## Calculated ionisation energy, electron affinity and band gap for films with (100) faces that contain nitrogen

The following table gives calculated values of ionisation energy, electron affinity and band gap for 17 films with (100) faces that contain nitrogen. All calculations used HSE06@PBE and were run in GPAW. The geometries used here come from an earlier relaxation with PBE.

```
crystal          crystal structure                   film  ionisation energy (eV)  electron affinity (eV)  band gap (eV)
Cs2C2SN2O(100)                   –  8 Å, O at the surface                     6.1                     0.9           5.17
SiGeN2O(100)                  P2_1                  4.8 Å                     7.8                     3.9           3.96
MgSiN2(100)                 Pna2_1                  8.0 Å                     5.7                     2.3           3.38
Al4N3F3(100)                    C2                 12.3 Å                     5.7                     2.9           2.83
Lu2Si3N4O3(100)            P-42_1m                 11.4 Å                     5.6                     2.9           2.70
MgGeN2(100)                 Pna2_1                  5.6 Å                     5.8                     3.2           2.61
YAlGaN3(100)                  P2_1                  5.1 Å                     4.2                     1.7           2.54
Al2GaAsN2(100)                P2_1                 15.5 Å                     6.0                     3.5           2.46
Al5P4N(100)                   Imm2                  7.5 Å                     6.1                     3.9           2.26
YAl3N4(100)                   C2/m                 14.8 Å                     4.4                     2.2           2.21
Ga2InN3(100)                Cmc2_1                 15.0 Å                     6.8                     4.7           2.09
Ga4AsP2N(100)                    –  8 Å, N at the surface                     5.8                     3.8           2.07
InAlN2(100)                 Pna2_1                 14.4 Å                     6.1                     4.1           2.01
Mg2SiSnN4(100)                 I-4                  4.7 Å                     5.2                     3.5           1.69
GaInN2(100)                 Pmn2_1                  5.1 Å                     6.1                     4.7           1.49
GaIn2N3(100)                Cmc2_1                 15.6 Å                     5.9                     4.7           1.20
Al3As2N(100)                 I-4m2                  9.4 Å                     5.1                     4.0           1.18
```

The 4 crystals that contain indium have a mean electron affinity of 4.5 eV. The others have a mean of 3.0 eV. As a rule, though not without exception, a crystal with a larger electron affinity has a smaller band gap. Compare SiGeN2O(100) and YAl3N4(100): the electron affinity is 3.9 eV for SiGeN2O(100) and 2.2 eV for YAl3N4(100), so SiGeN2O(100) has the larger electron affinity. Its band gap, however, is larger: 3.96 eV against 2.21 eV.